### A table of maximum shift of a host atom and outward shift of the neighbours for point defects in crystals that contain silicon

Using PBEsol in GPAW, we calculated the maximum shift of a host atom and outward shift of the neighbours of 11 point defects in crystals that contain silicon, and the results are listed below.

```
crystal    crystal structure                                                       defect  max. shift of a host atom (Å)  mean outward shift of neighbours (Å)
WSiGe                   I4mm                          Si-on-Ge antisite, cell of 27 atoms                            0.0                                -0.024
Si3Ge3Sn2               P3m1           Si-on-Ge antisite (next to 4 Sn), cell of 32 atoms                            0.0                                -0.030
Si2Ge3                  R-3m           Ge-on-Si antisite (next to 4 Ge), cell of 30 atoms                            0.0                                 0.039
SiGe3                   Imm2  Si-on-Ge antisite (next to 2 Ge and 2 Si), cell of 32 atoms                            0.0                                -0.035
SiSnC2                  P3m1                    C vacancy (site 4 of 6), cell of 35 atoms                            0.1                                -0.109
Si2Ge3Sn                  Cm            Ge-on-Sn antisite (site 2 of 2), cell of 24 atoms                            0.2                                -0.110
Rh3Si2                 P-3m1                  Rh vacancy (11-fold site), cell of 29 atoms                            0.2                                -0.058
HfSi2                   Cmcm  Hf-on-Si antisite (next to 6 Hf and 2 Si), cell of 30 atoms                            0.2                                 0.039
Si4Ge                   Imm2                   Si vacancy (site 2 of 5), cell of 29 atoms                            0.5                                -0.398
Si7Ge                   Amm2                   Si vacancy (site 1 of 5), cell of 31 atoms                            2.0                                -0.572
Si3Ge7                  Imm2                   Ge vacancy (site 1 of 4), cell of 29 atoms                            2.2                                -0.615
```

A larger maximum shift of a host atom mostly comes with a smaller outward shift of the neighbours in this table, though not in every case. Exceptions exist. Take the Hf-on-Si antisite in HfSi2: its maximum shift of a host atom, 0.2 Å, is larger than that of the Si-on-Ge antisite in SiGe3, 0.0 Å. Yet its outward shift of the neighbours, 0.039 Å, is larger than that of the Si-on-Ge antisite in SiGe3, -0.035 Å.